**Ionisation energy, minimum direct gap and electron affinity for a set of films that contain indium**

This section reports the ionisation energy, minimum direct gap and electron affinity of 15 films that contain indium. The values were computed at the PBEsol level using SIESTA 5.4.2. Each crystal structure had first been relaxed using PBE.

| crystal | crystal structure | film | ionisation energy (eV) | minimum direct gap (eV) | electron affinity (eV) |
|---|---|---|---|---|---|
| In2Ge2O7(110) | C2/m | 5.3 Å | 7.21 | 1.5 | 5.810 |
| In2Si2O7(110) | C2/m | 10.5 Å | 7.17 | 2.1 | 5.243 |
| GaInO3(0001) | R-3 | 9.5 Å | 6.30 | 1.7 | 4.635 |
| ZnAlInO4(11-20) | R3m | 6.6 Å | 6.21 | 1.8 | 4.474 |
| Al2GaIn2P5(010) | Cm | 6.0 Å | 5.41 | 0.7 | 4.833 |
| Al3InSb2P2(010) | Cm | 4.2 Å | 5.29 | 1.8 | 3.546 |
| In4P3N(11-20) | R3m | 8.1 Å | 5.21 | 0.9 | 4.370 |
| GaInN2(110) | I-42d | 5.1 Å | 5.13 | 0.7 | 4.503 |
| GaInAsN(11-20) | P3m1 | 3.7 Å | 5.12 | 1.4 | 3.741 |
| AlIn2As2N(100) | Imm2 | 3.8 Å | 4.92 | 0.7 | 4.181 |
| GaInSbP(11-20) | R3m | 8.6 Å | 4.73 | 0.9 | 3.833 |
| In2MoO6(001) | P4_2/mnm | 9.6 Å | 4.71 | 1.3 | 3.469 |
| AlIn2Sb2As(11-20) | P3m1 | 9.0 Å | 4.71 | 1.0 | 3.747 |
| YInB2N4(010) | Cm | 7.2 Å | 4.21 | 1.2 | 3.085 |
| YScInN3(010) | Imm2 | 4.7 Å | 3.74 | 1.6 | 2.309 |

The electron affinity ranges from 2.309 eV for YScInN3(010) to 5.810 eV for In2Ge2O7(110). Crystals with a higher ionisation energy tend to have a larger electron affinity as well. Al3InSb2P2(010) and AlIn2As2N(100) run against this tendency. Al3InSb2P2(010) has the higher ionisation energy (5.29 eV against 4.92 eV), yet its electron affinity is smaller (3.546 eV against 4.181 eV). A mean electron affinity of 4.726 eV is found for the 5 crystals that contain oxygen. The rest of the table gives a mean of 3.815 eV.